## Ionisation energy, electron affinity and band gap of single layers

For 9 single layers, the ionisation energy, electron affinity and band gap given below were obtained from PBEsol calculations performed with GPAW 26.7.0 with local orbitals.

```
crystal,ionisation energy (eV),electron affinity (eV),band gap (eV)
W3MoTe8,4.679,3.520,1.16
W3MoSe8,5.156,3.574,1.58
W3MoS8,5.834,3.950,1.88
ScSb2Se4Br,5.160,4.150,1.01
InSb2Se4Br,5.457,4.274,1.18
CdS,5.383,4.555,0.83
HfPtS4,5.977,5.217,0.76
W3MoO8,6.642,5.416,1.23
ZrHf2PtS8,6.200,5.448,0.75
```

The data suggest that the ionisation energy is generally higher in crystals whose electron affinity is larger. One departure from the trend involves CdS and W3MoS8: CdS has the larger electron affinity of the two (4.555 eV versus 3.950 eV) but the lower ionisation energy (5.383 eV versus 5.834 eV).